Calculated minimum direct gap and lattice parameter b of crystals of space group Amm2

These are calculated values, not measured ones: minimum direct gap and lattice parameter b for 9 crystals of space group Amm2, computed with RPBE using SIESTA 5.4.2.

| crystal | minimum direct gap (eV) | b (Å) |
|---|---|---|
| TaNbTl6O8 | 1.4 | 8.931 |
| Ba2ZrTiO6 | 2.3 | 8.284 |
| ZrTiSn2O6 | 1.7 | 7.914 |
| Mg2ZrTiO6 | 3.3 | 7.678 |
| BaSrZr2O6 | 3.5 | 5.982 |
| KHf2BiO6 | 3.5 | 5.875 |
| KLaHf2O6 | 3.8 | 5.871 |
| KYHf2O6 | 4.5 | 5.811 |
| KScHf2O6 | 3.5 | 5.762 |

The lattice parameter b and the minimum direct gap tend to move in opposite directions in this table. KLaHf2O6 and KScHf2O6 go against this: the lattice parameter b of KLaHf2O6 is larger (5.871 Å against 5.762 Å), yet its minimum direct gap is larger (3.8 eV against 3.5 eV). The extremes of the minimum direct gap are KYHf2O6 at 4.5 eV and TaNbTl6O8 at 1.4 eV.